**Table of band gaps for crystals that contain lead**

Calculations with vdW-DF, carried out in SIESTA, yielded the band gaps of the 6 crystals that contain lead shown in the table. Prior to these calculations, the structures were relaxed with PBE. Unlike the other columns, the mean atomic mass is derived directly from the formula rather than calculated.

\begin{tabular}{lrrr}
\hline
crystal & structure & mean atomic mass (u) & band gap (eV) \\
\hline
LaSnPb2 & P4/mmm & 168.00 & 0.00 \\
GePb3C2 & P3m1 & 119.71 & 0.00 \\
PbZrO3 & Amm2 & 69.28 & 2.84 \\
ScTaPb2O6 & Amm2 & 73.63 & 3.04 \\
La2PbS4 & I-42d & 87.61 & 2.21 \\
LaPb3 & Cu3Au type & 190.13 & 0.00 \\
\hline
\end{tabular}

A general tendency is observed for the band gap to fall as the mean atomic mass rises. An exception is formed by ScTaPb2O6 and PbZrO3: ScTaPb2O6 has the higher mean atomic mass (73.63 u against 69.28 u), yet its band gap is larger (3.04 eV against 2.84 eV).